**Calculated electron mean free path at 300 K and lattice parameter a of crystals of space group P-62m**

For 9 crystals of space group P-62m, the electron mean free path at 300 K and lattice parameter a were calculated with PBEsol, using the unnamed code. The results are collected in the following table.

| crystal | electron mean free path at 300 K (nm) | a (Å) |
|---|---|---|
| Mo2Si | 2.7 | 6.8843 |
| Zr2Si | 5.1 | 7.3179 |
| Ti6SiGe2 | 8.2 | 6.8523 |
| Ti2Si | 8.4 | 6.8264 |
| Ni6SiGe2 | 9.9 | 6.3956 |
| Pd6SiGe2 | 10.9 | 6.5873 |
| InPd5 | 14.7 | 4.8065 |
| InCu5 | 20.6 | 4.5804 |
| InAg5 | 25.0 | 5.0248 |

Among the crystals of the table, InAg5 had the longest electron mean free path at 300 K, at 25.0 nm, and Mo2Si the shortest, at 2.7 nm. As a tendency, the lattice parameter a decreased across the table as the electron mean free path at 300 K increased. One exception was Zr2Si: its electron mean free path at 300 K was longer than that of Mo2Si (5.1 nm against 2.7 nm), yet its lattice parameter a, 7.3179 Å, was larger than the 6.8843 Å of Mo2Si. Splitting the table into the 3 crystals that contain indium and the rest gave mean values of the electron mean free path at 300 K of 20.1 nm and 7.5 nm, respectively.